The following table covers 9 point defects in crystals that contain tungsten. Their change in volume per atom, substitution energy and distance to the site's neighbours are not measured values but results of SevenNet-0 calculations that I carried out with SevenNet.

| crystal | crystal structure | defect | change in volume (%) | substitution energy (eV) | mean distance to neighbours (Å) |
|---|---|---|---|---|---|
| WSiC2 | P6_3mc | Nb-doped, cell of 32 atoms | 0.8 | -1.154 | 2.136 |
| TaWN2 | Pmm2 | Sb-doped, cell of 32 atoms | 2.4 | 3.724 | 2.538 |
| NbWCN | Pmm2 | Hf-doped, −4.5% biaxial strain in the (010) plane, cell of 32 atoms | 0.7 | -2.120 | 2.201 |
| Ta2NbAl12W | Pmmm | Cd-doped, cell of 32 atoms | 1.1 | 1.371 | 2.890 |
| W | bcc | Gd-doped, cell of 32 atoms | 1.2 | 1.564 | 2.864 |
| WMo | Pmm2 | V-doped, cell of 32 atoms | -0.5 | -0.466 | 2.710 |
| VW2Si3Ge3 | Cm | Al-doped, cell of 27 atoms | 0.6 | -0.119 | 2.685 |
| TiAl6W | C2/m | Cd-doped, cell of 24 atoms | 2.1 | 1.202 | 2.875 |
| Ti9WGe6 | Amm2 | Sb-doped, cell of 32 atoms | 1.2 | 0.783 | 2.842 |

The substitution energy is highest for Sb-doped TaWN2 and lowest for Hf-doped NbWCN, with values of 3.724 eV and -2.120 eV. Where one crystal has a larger change in volume per atom than another, its substitution energy is in most cases higher too. Compared with Al-doped VW2Si3Ge3, Nb-doped WSiC2 has a larger change in volume per atom, 0.8 % against 0.6 %. Its substitution energy, however, is lower: -1.154 eV for Nb-doped WSiC2 and -0.119 eV for Al-doped VW2Si3Ge3. Hf-doped NbWCN and V-doped WMo also depart from the tendency. Although the change in volume per atom of Hf-doped NbWCN is larger, at 0.7 % compared with -0.5 % for V-doped WMo, its substitution energy (-2.120 eV) is lower than that of V-doped WMo (-0.466 eV). Each defect is neutral, and its energy is stated for atoms exchanged with the pure elements.